## Elastic constant C11, volume per atom and elastic constant C13 of crystals of space group P3m1

In this section we compare 17 crystals of space group P3m1. With MACE-MPA-0 in MACE, we calculate their elastic constant C11, volume per atom and elastic constant C13, which the table lists.

| crystal | C11 (GPa) | volume per atom (Å³) | C13 (GPa) |
|---|---|---|---|
| TiCrMoN3 | 371 | 9.4 | 195 |
| Al3Ga2BN6 | 203 | 10.2 | 88 |
| ScAlBN3 | 164 | 10.2 | 116 |
| ZrNbCrN3 | 401 | 10.5 | 194 |
| TaW2Mo3C6 | 627 | 10.5 | 270 |
| ZrHfSnO6 | 375 | 11.2 | 208 |
| CoNi2Ir3Si3 | 273 | 13.9 | 160 |
| Ni2Ir5Si2Ge2 | 301 | 14.1 | 173 |
| MgSnN2 | 201 | 14.5 | 68 |
| Ni2Pd5Si2Ge2 | 200 | 15.1 | 112 |
| CoAg5Pd3Sn3 | 143 | 17.7 | 61 |
| Be2Cd2TeS3 | 63 | 21.6 | 48 |
| GaInSbN | 74 | 22.4 | 41 |
| Al6As5P | 133 | 23.0 | 53 |
| Zn4Te2SeS | 75 | 25.8 | 28 |
| LiSbS2 | 40 | 26.6 | 21 |
| AlIn2Bi3 | 51 | 37.2 | 24 |

At 627 GPa, the elastic constant C11 of TaW2Mo3C6 is the highest elastic constant C11 in the table. The lowest elastic constant C11 belongs to LiSbS2, with 40 GPa. Most crystals follow one pattern here: the higher the elastic constant C11, the higher the elastic constant C13.

The trend breaks for Al3Ga2BN6 and ScAlBN3. Although the elastic constant C11 of Al3Ga2BN6 is higher (203 GPa, compared with 164 GPa for ScAlBN3), the elastic constant C13 of Al3Ga2BN6 is lower (88 GPa, compared with 116 GPa). We find a further exception in Zn4Te2SeS and Be2Cd2TeS3. Although Zn4Te2SeS has the higher elastic constant C11 (75 GPa for Zn4Te2SeS, 63 GPa for Be2Cd2TeS3), its elastic constant C13 of 28 GPa is lower than the 48 GPa of Be2Cd2TeS3. If we split the table, the 3 crystals that contain sulfur reach a mean elastic constant C11 of 59 GPa, and the rest reach 251 GPa.